**Results: defect formation energy, maximum shift of a host atom and outward shift of the neighbours for point defects in crystals that contain titanium**

I used VASP with PBEsol to calculate the defect formation energy, maximum shift of a host atom and outward shift of the neighbours of the 15 point defects in crystals that contain titanium in this table.

| crystal | crystal structure | defect | defect formation energy (eV) | max. shift of a host atom (Å) | mean outward shift of neighbours (Å) |
|---|---|---|---|---|---|
| Ti2CN | Pmmn | N-on-C antisite, cell of 32 atoms | −1.999 | 0.0 | 0.01 |
| HfTiO4 | P2_1 | Hf-on-Ti antisite, cell of 24 atoms | −1.560 | 0.1 | 0.06 |
| PbTiO3 | P4mm | Ti-on-Pb antisite, cell of 30 atoms | −1.437 | 0.1 | −0.05 |
| Ti2TaWN2 | P4mm | W-on-Ti antisite (site 1 of 2), cell of 24 atoms | 0.011 | 0.1 | 0.06 |
| Ti3Co3Si2Ge | P-62m | Ge-on-Si antisite, cell of 27 atoms | 0.519 | 0.1 | 0.03 |
| Zr4TiC5 | C2/m | C vacancy (next to 2 Ti and 4 Zr), cell of 29 atoms | 0.822 | 0.2 | 0.10 |
| Ti2Al9W | P4/mmm | Al vacancy (site 4 of 4), cell of 23 atoms | 1.466 | 0.1 | −0.02 |
| Ti | hcp | Ti vacancy, cell of 35 atoms | 2.183 | 0.0 | −0.02 |
| ZrTi2N3 | P-3m1 | N vacancy (next to 3 Ti and 3 Zr), cell of 23 atoms | 3.201 | 0.1 | 0.05 |
| TiPbBi2O6 | R3 | Bi vacancy (site 1 of 2), cell of 29 atoms | 3.732 | 0.9 | 0.30 |
| Ti2AlN | P6_3/mmc | Ti vacancy, cell of 31 atoms | 3.875 | 0.1 | 0.07 |
| Ti5CN4 | C2/m | Ti vacancy (next to 6 N), cell of 29 atoms | 3.981 | 0.1 | 0.08 |
| Ti2Si3C5 | R3m | Ti vacancy (site 1 of 2), cell of 39 atoms | 7.339 | 0.2 | 0.08 |
| Li2TiO3 | Immm | Ti vacancy, cell of 29 atoms | 14.729 | 0.3 | 0.18 |
| ZrTi3O8 | Cm | Ti vacancy (site 3 of 3), cell of 35 atoms | 15.731 | 0.6 | 0.14 |

The defect formation energy ranges from −1.999 eV for the N-on-C antisite in Ti2CN to 15.731 eV for the Ti vacancy in ZrTi3O8. Sorting by outward shift of the neighbours roughly sorts by defect formation energy too, since larger outward shifts of the neighbours tend to come with higher defect formation energies. The Hf-on-Ti antisite in HfTiO4 and the Al vacancy in Ti2Al9W go against this. The Hf-on-Ti antisite in HfTiO4 has the larger outward shift of the neighbours of the two, 0.06 Å compared with −0.02 Å, but its defect formation energy, −1.560 eV, is lower than the 1.466 eV of the Al vacancy in Ti2Al9W. All defects here are neutral. Energies refer to atoms exchanged with the pure elements.